**Crystals that contain scandium: elastic constant C44, shear modulus and elastic constant C13**

Listed here are 12 crystals that contain scandium together with their elastic constant C44, shear modulus and elastic constant C13, each value having been calculated at the PBE level in VASP 6.6.1.

```
crystal     structure  C44 (GPa)  shear modulus (GPa)  C13 (GPa)
RbScPBr           R3m      14.84                 16.6      17.19
KScPBr            R3m      15.43                 17.6      17.35
Sc2PI3         P4/mmm      16.04                 27.0       9.33
ScTlTe2          R-3m      24.73                 20.0      22.03
Sc2InCuO4       P-6m2      27.01                 52.6      70.60
NaLiSc2Se4     P4/mmm      30.03                 37.0      26.17
ScAl3In2N6       P3m1      52.52                 66.0     101.94
Sc2AlN3         I-4m2      70.78                 54.6     131.63
ScAl2BiO6          R3      80.27                 88.9      68.65
Ba2ScTaO6      P4/mmm      84.95                 92.5      75.80
Sc3In2N5       I4/mmm     134.57                119.5     119.16
Y2Sc3N5        I4/mmm     139.94                134.5      89.29
```

The extremes of the elastic constant C13 in this set are Sc2AlN3, at 131.63 GPa, and Sc2PI3, at 9.33 GPa, the former being the highest and the latter the lowest. A higher elastic constant C44 is usually accompanied by a higher elastic constant C13 in this table. An exception is Y2Sc3N5 compared with Sc2AlN3. Its elastic constant C44 is higher: 139.94 GPa versus 70.78 GPa. Its elastic constant C13 is lower: 89.29 GPa versus 131.63 GPa. Those 4 crystals in the table that contain nitrogen average 110.50 GPa in elastic constant C13, while the others average 38.39 GPa.